Calculated values (PET-OMAD-S, UPET 0.3.1) of the surface energy and mean nearest-neighbour distance are tabulated for 9 films with (110) faces.

| crystal | crystal structure | film | surface energy (J/m²) | mean nearest-neighbour distance (Å) |
|---|---|---|---|---|
| NbMo(110) | CsCl type | 11.3 Å | 2.699 | 2.709 |
| AlAs(110) | zinc blende | 16.1 Å | 0.782 | 2.446 |
| VMn(110) | CsCl type | 6.0 Å | 3.193 | 2.411 |
| ZrHfSi2(110) | P4/mmm | 13.3 Å | 1.224 | 2.623 |
| MgSiAs2(110) | I-42d | 4.2 Å | 0.611 | 2.347 |
| BeSe(110) | zinc blende | 7.3 Å | 0.615 | 2.167 |
| CdTe(110) | zinc blende | 9.3 Å | 0.253 | 2.768 |
| InAs(110) | zinc blende | 17.5 Å | 0.523 | 2.626 |
| RuGe(110) | CsCl type | 4.2 Å | 1.483 | 2.558 |

The mean nearest-neighbour distance is of no clear help in judging the surface energy for these crystals.